Point defects in crystals that contain arsenic compared by gap between filled and empty levels, maximum shift of a host atom and outward shift of the neighbours

Below are gap between filled and empty levels, maximum shift of a host atom and outward shift of the neighbours of 10 point defects in crystals that contain arsenic. None of the values is measured. They were computed in tblite 0.8.0 with GFN1-xTB.

| crystal | crystal structure | defect | gap between filled and empty levels (eV) | max. shift of a host atom (Å) | mean outward shift of neighbours (Å) |
|---|---|---|---|---|---|
| AlB5As6 | Pm | B vacancy (site 4 of 5), cell of 23 atoms | 0.000 | 0.206 | -0.1 |
| AlB3As2P2 | R3m | Al vacancy, cell of 31 atoms | 0.000 | 0.451 | -0.3 |
| B2AsP | P-4m2 | As-on-B antisite, cell of 32 atoms | 0.146 | 0.604 | 0.4 |
| GaB5As6 | Cm | Ga-on-B antisite (site 4 of 5), cell of 36 atoms | 0.727 | 0.303 | 0.2 |
| B12BiSb2As3P6 | Pm | B vacancy (site 7 of 9), cell of 23 atoms | 0.000 | 0.330 | -0.2 |
| B2AsN | P-4m2 | As-on-N antisite, cell of 32 atoms | 1.854 | 0.326 | 0.3 |
| B3AsP2 | P3m1 | B vacancy (next to 1 As and 3 P), cell of 23 atoms | 0.000 | 0.245 | -0.2 |
| BAs | – | As-on-B antisite, sheet, cell of 32 atoms | 0.777 | 0.226 | 0.0 |
| B6AsP5 | Cm | As-on-P antisite (site 5 of 5), cell of 36 atoms | 1.887 | 0.046 | 0.0 |
| B5SbAs4 | R3m | B vacancy (site 3 of 5), cell of 29 atoms | 0.000 | 0.148 | -0.1 |

The trend is positive. A larger outward shift of the neighbours usually comes with a larger gap between filled and empty levels. The As-on-B antisite in B2AsP goes against this trend. Its outward shift of the neighbours is larger than that of the As-on-P antisite in B6AsP5, 0.4 Å against 0.0 Å. Yet its gap between filled and empty levels is smaller, 0.146 eV against 1.887 eV.